The table lists the effective hole mass, band gap and effective electron mass of 6 single layers. All values were calculated with PBE in PySCF. The crystal structures were relaxed beforehand with PBEsol.

```
crystal        hole mass (mₑ)  band gap (eV)  electron mass (mₑ)
Ge4TeSeS2                0.18          0.954               0.176
Pb4TeSeS2                0.21          1.192               0.171
AlGaIn2Te2Se2            0.23          1.258               0.188
AlGaTl2Te2Se2            0.23          0.837               0.167
W3MoTe8                  0.47          1.209               0.463
Mo2Se3S                  0.64          1.615               0.592
```

In most cases, where the effective hole mass is larger, the effective electron mass is larger. The trend fails for AlGaTl2Te2Se2 against Ge4TeSeS2. Effective hole mass: 0.23 mₑ and 0.18 mₑ. Effective electron mass: 0.167 mₑ and 0.176 mₑ. The effective electron mass of AlGaTl2Te2Se2 is smaller despite the larger effective hole mass. Of all entries, Mo2Se3S shows the largest effective hole mass, 0.64 mₑ. At the other end is Ge4TeSeS2, with 0.18 mₑ.